Substitution energy, maximum atomic spin moment and maximum gap near the Fermi level of point defects in crystals that contain selenium

The following table holds calculated substitution energy, maximum atomic spin moment and maximum gap near the Fermi level for 7 point defects in crystals that contain selenium. We run all calculations with r2SCAN in VASP.

| crystal | crystal structure | defect | substitution energy (eV) | max. spin moment of an atom (μB) | max. gap near the Fermi level (eV) |
|---|---|---|---|---|---|
| Mg5Te3Se2 | R-3m | Mn-doped, cell of 30 atoms | 1.019 | 4.4 | 0.92 |
| VSe | Cmcm | Fe-doped, cell of 32 atoms | 1.564 | 3.3 | 0.70 |
| MgSe | zinc blende | Ti-doped, cell of 54 atoms | 1.422 | 1.6 | 2.41 |
| NbCu3Se4 | P-43m | Mo-doped, cell of 32 atoms | 2.149 | 0.7 | 0.97 |
| MgCdSeS | Pmm2 | P-doped, cell of 32 atoms | 2.922 | 0.3 | 1.26 |
| Mg2Cd3Se5 | I-4m2 | Bi-doped, cell of 50 atoms | 2.973 | 0.3 | 0.97 |
| Zn5Cd2Se2S5 | R3m | Sb-doped, cell of 42 atoms | 3.172 | 0.3 | 0.65 |

In most cases, a larger maximum atomic spin moment goes together with a lower substitution energy. One departure is seen for Fe-doped VSe, whose maximum atomic spin moment of 3.3 μB is larger than the 1.6 μB of Ti-doped MgSe, while its substitution energy of 1.564 eV is higher than the 1.422 eV of Ti-doped MgSe. On average, the substitution energy comes to 3.022 eV for the 3 crystals that contain cadmium and to 1.538 eV for the rest. The substitution energy ranges from 1.019 eV for Mn-doped Mg5Te3Se2 to 3.172 eV for Sb-doped Zn5Cd2Se2S5. We treat the defects as neutral and compute their energies for atom exchange with the pure elements.